For 9 phosphorus-doped crystals I ran PBEsol calculations in the unnamed plane-wave code to get the change in volume per atom, density of states near the Fermi level, distance to the site's neighbours and substitution energy. The values are in the table.

| crystal | crystal structure | defect | change in volume (%) | DOS within 0.4 eV of the Fermi level (states/eV per atom) | mean distance to neighbours (Å) | substitution energy (eV) |
|---|---|---|---|---|---|---|
| GeSn | P3m1 | P-doped, cell of 24 atoms | −0.2 | 0.2 | 2.56 | 0.42 |
| Ti5Se4 | I4/m | P-doped, cell of 27 atoms | −0.2 | 0.8 | 2.50 | 0.30 |
| InAs | rock salt | P-doped, cell of 32 atoms | −0.6 | 0.6 | 2.76 | 0.09 |
| HfTaNb4N6 | Amm2 | P-doped, cell of 24 atoms | 4.3 | 0.3 | 2.36 | 3.51 |
| Zr5Al2C3 | R-3m | P-doped, cell of 30 atoms | 2.0 | 0.4 | 2.45 | −0.10 |
| NbSi5C6 | P3m1 | P-doped, cell of 48 atoms | 2.4 | 0.2 | 2.16 | 1.42 |
| Nb4N5 | I4/m | P-doped, cell of 36 atoms | 2.2 | 0.3 | 2.42 | 2.93 |
| Nb2C | CdI2 type | P-doped, −1% biaxial strain in the (0001) plane, cell of 27 atoms | 1.1 | 0.5 | 2.31 | 1.37 |
| YB4 | P4/mbm | P-doped, cell of 40 atoms | 2.5 | 0.1 | 1.89 | 3.37 |

On the whole the distance to the site's neighbours falls as the change in volume per atom rises, with some exceptions. Compare P-doped HfTaNb4N6 and P-doped NbSi5C6. The change in volume per atom of P-doped HfTaNb4N6 is larger (4.3 % against 2.4 %), and still its distance to the site's neighbours is larger (2.36 Å against 2.16 Å).

The defects here are neutral. Their energies refer to exchanging atoms with the pure elements.